### Mean nearest-neighbour distance and effective hole mass across crystals of space group F-43m

Here are 8 crystals of space group F-43m with their mean nearest-neighbour distance and effective hole mass. The values come from LDA calculations run in SIESTA. The values for mean atomic mass follow from the formula alone and weren't calculated.

| crystal | mean nearest-neighbour distance (Å) | mean atomic mass (u) | hole mass (mₑ) |
|---|---|---|---|
| SrTiGaIr | 2.811 | 99.4 | 0.4 |
| Ag8SO3 | 2.051 | 78.6 | 0.4 |
| Ag8S3O | 2.183 | 81.3 | 0.5 |
| TiZnGaIr | 2.622 | 93.8 | 0.5 |
| MgTiGaIr | 2.657 | 83.5 | 0.7 |
| BaCaScTaO6 | 2.146 | 49.9 | 1.2 |
| KBaZrNbO6 | 2.170 | 45.7 | 1.3 |
| Mg4HfSiO8 | 1.860 | 30.8 | 2.5 |

- The mean effective hole mass is 1.2 mₑ among the 5 crystals that contain oxygen and 0.5 mₑ among the remaining ones.
- Crystals with a larger effective hole mass mostly have a lower mean atomic mass, though not in every case.
- TiZnGaIr and Ag8SO3 go against it. The effective hole mass of TiZnGaIr is larger than that of Ag8SO3 (0.5 mₑ and 0.4 mₑ), but the mean atomic mass of TiZnGaIr is higher: 93.8 u compared with 78.6 u.